Sheets that contain sulfur: electron affinity, band gap and ionisation energy

Below are calculated electron affinity, band gap and ionisation energy for 13 sheets that contain sulfur. Method: LDA, program: Quantum ESPRESSO 7.5. Structures: relaxed earlier with r2SCAN+D3(BJ), then used as they were.

```
crystal                       form  electron affinity (eV)  band gap (eV)  ionisation energy (eV)
Hf2TiSe3S3            single layer                    5.65            0.2                   5.839
GaS         turned 180°, S over Ga                    4.13            2.0                   6.116
InS                       3 layers                    5.12            1.0                   6.159
ZrS2                  single layer                    5.53            1.1                   6.623
NbSeSBr2                  2 layers                    4.65            1.0                   5.676
Bi2S3           parallel, S over S                    5.62            0.9                   6.479
WMoSe2S2                  2 layers                    4.29            1.1                   5.437
TiZnAs2S8             single layer                    5.72            0.4                   6.104
Hf2TiS6                   2 layers                    5.85            0.5                   6.353
ZrHfS4                single layer                    5.51            1.1                   6.574
MoS2                      5 layers                    4.59            0.9                   5.511
Mo2TeSe2S                 2 layers                    4.33            1.2                   5.505
WMoTe2S2              single layer                    4.06            1.3                   5.321
```

The largest electron affinity belongs to Hf2TiS6 (5.85 eV), the smallest to WMoTe2S2 (4.06 eV). As a rule, though with exceptions, the band gap is smaller where the electron affinity is larger. Compare ZrS2 and MoS2: ZrS2 has an electron affinity of 5.53 eV and MoS2 one of 4.59 eV, so ZrS2 has the larger electron affinity. Its band gap is larger, though: 1.1 eV for ZrS2, 0.9 eV for MoS2. A further exception: Hf2TiS6 has a larger electron affinity than Hf2TiSe3S3 (5.85 eV and 5.65 eV), and still its band gap of 0.5 eV is larger than the 0.2 eV of Hf2TiSe3S3. Splitting the table: 4 crystals contain molybdenum, and their mean electron affinity is 4.32 eV, against 5.31 eV for the remaining ones.